Calculated band gaps of crystals that contain oxygen

This table gives calculated values, not measured ones: the band gaps of 10 crystals that contain oxygen, obtained with r2SCAN+rVV10 in VASP 6.6.1. Before these calculations, we relax all crystal structures with PBE. The mean atomic mass in the table follows from the formula and is not a calculated result.

| crystal | mean atomic mass (u) | band gap (eV) |
|---|---|---|
| BeAl2O4 (Pnma) | 18 | 6.954 |
| ZnBe10CdO12 (P1) | 19 | 3.779 |
| MgSiO3 (R-3) | 20 | 6.498 |
| Mg7ZnO8 (P2/m) | 23 | 4.346 |
| SiGeSn2O8 (Pm) | 39 | 1.801 |
| CoGeSnO4 (Pm) | 45 | 0.936 |
| BaSrZr2O6 (Imm2) | 50 | 3.944 |
| ZnIn2O4 (spinel) | 51 | 1.660 |
| ZnCdSnO4 (Pmma) | 51 | 0.808 |
| ScTaPb2O6 (Fm-3m) | 74 | 3.012 |

The largest band gap belongs to BeAl2O4 (6.954 eV), the smallest to ZnCdSnO4 (0.808 eV). The table shows a tendency for the mean atomic mass to decrease as the band gap increases. Counter to this tendency, the mean atomic mass of ScTaPb2O6 (74 u) is higher than that of CoGeSnO4 (45 u), even though the band gap of ScTaPb2O6 is larger (3.012 eV vs 0.936 eV). Among the 3 crystals that contain tin, the mean band gap is 1.182 eV, against 4.313 eV for all other entries.